# Results for selenium interstitials in crystals that contain selenium: defect formation energy and maximum gap near the Fermi level

Listed below are the defect formation energy and maximum gap near the Fermi level of 10 selenium interstitials in crystals that contain selenium, as calculated with PBE+D3(BJ) using VASP.

```
crystal     crystal structure                                                                       defect  defect formation energy (eV)  max. gap near the Fermi level (eV)
Al4Se3S                  P3m1                                            Se interstitial, cell of 33 atoms                        -0.304                               1.065
GaSe                      R3m                                            Se interstitial, cell of 29 atoms                         0.957                               0.601
HfSnSe2S2                P2/m                                            Se interstitial, cell of 25 atoms                         1.124                               0.432
InSe                 P6_3/mmc  Se interstitial, −4.5% biaxial strain in the (0001) plane, cell of 33 atoms                         1.193                               1.002
SiSe2                    Ibam                                            Se interstitial, cell of 49 atoms                         1.410                               1.478
Ga8Se7S                  P3m1                                            Se interstitial, cell of 49 atoms                         1.612                               0.831
ZrHf2Se3S3               P3m1                                            Se interstitial, cell of 37 atoms                         1.754                               0.474
In4Se3S                  P3m1                                            Se interstitial, cell of 33 atoms                         1.894                               0.373
Mo2SeS3                  Pmm2                                            Se interstitial, cell of 25 atoms                         3.070                               0.221
W3MoSe4S4                  Cm                                            Se interstitial, cell of 25 atoms                         3.268                               0.303
```

The defect formation energies and maximum gaps near the Fermi level in the table are broadly anticorrelated: crystals with a higher defect formation energy mostly show a smaller maximum gap near the Fermi level. Counter to this tendency, the maximum gap near the Fermi level of the Se interstitial in SiSe2 (1.478 eV) is larger than that of the Se interstitial in GaSe (0.601 eV), even though the defect formation energy of the Se interstitial in SiSe2 is higher (1.410 eV vs 0.957 eV). The maximum gap near the Fermi level is largest for the Se interstitial in SiSe2 (1.478 eV) and smallest for the Se interstitial in Mo2SeS3 (0.221 eV). When the crystals are divided according to whether they contain sulfur, the mean maximum gap near the Fermi level is 0.528 eV for the 7 that do and 1.027 eV for those that do not. Defect energies are reported for neutral defects, with atoms exchanged with the pure elements.